**Crystals of space group Cmcm that contain sulfur: lattice parameter b and density**

The 8 crystals of space group Cmcm that contain sulfur in the table below were treated with rev-vdW-DF2 in VASP, and their calculated lattice parameter b and density are listed.

<table>
<tr><th>crystal</th><th>b (Å)</th><th>density (g/cm³)</th></tr>
<tr><td>HgS</td><td>12.516</td><td>8.64</td></tr>
<tr><td>Pb3SO6</td><td>11.800</td><td>6.88</td></tr>
<tr><td>AgBiSCl2</td><td>13.691</td><td>5.83</td></tr>
<tr><td>CuBiSCl2</td><td>12.658</td><td>5.76</td></tr>
<tr><td>Sn2SbS2I3</td><td>14.059</td><td>5.55</td></tr>
<tr><td>CdS</td><td>12.260</td><td>5.48</td></tr>
<tr><td>Ge2SbS2I3</td><td>13.747</td><td>5.28</td></tr>
<tr><td>Sn3SO6</td><td>11.803</td><td>4.73</td></tr>
</table>

Within this set, the density does not vary with the lattice parameter b in any systematic way.